Crystals that contain molybdenum: volume per atom and density

Below are 12 crystals that contain molybdenum with their volume per atom and density. The values come from SCAN+rVV10 calculations run in VASP 6.6.1. Unlike the other columns, the mean atomic mass needs no calculation. The formula fixes it.

```
crystal    structure  mean atomic mass (u)  volume per atom (Å³)  density (g/cm³)
TaW5Mo2       I4/mmm                 161.5                  15.8             17.0
MoAs         WC type                  85.4                  15.8              9.0
Mo6As5P        P-62m                  81.8                  15.5              8.8
MoB         I4_1/amd                  53.4                  10.2              8.7
Mo3As2P        P-62c                  78.1                  15.3              8.5
WMoSi4        P4/mmm                  65.4                  13.3              8.2
Mo3AsP2        P-62c                  70.8                  14.8              8.0
Zr2Mo2C3N       R-3m                  53.0                  11.5              7.7
TiMo            Cmmm                  71.9                  15.7              7.6
MoP          WC type                  63.5                  14.3              7.4
Ag2MoO4       spinel                  53.7                  14.1              6.3
MoO2        P4_2/mnm                  42.6                  11.4              6.2
```

TaW5Mo2 and TiMo have nearly the same volume per atom, 15.8 Å³ and 15.7 Å³, but clearly different mean atomic masses: 161.5 u and 71.9 u. As a rule here, the mean atomic mass is higher in crystals whose volume per atom is larger. Zr2Mo2C3N and MoB go against this. Although Zr2Mo2C3N has the larger volume per atom of the two (11.5 Å³ and 10.2 Å³), its mean atomic mass of 53.0 u is lower than the 53.4 u of MoB. The mean volume per atom is 15.4 Å³ for the 4 crystals that contain arsenic and 13.3 Å³ for all others.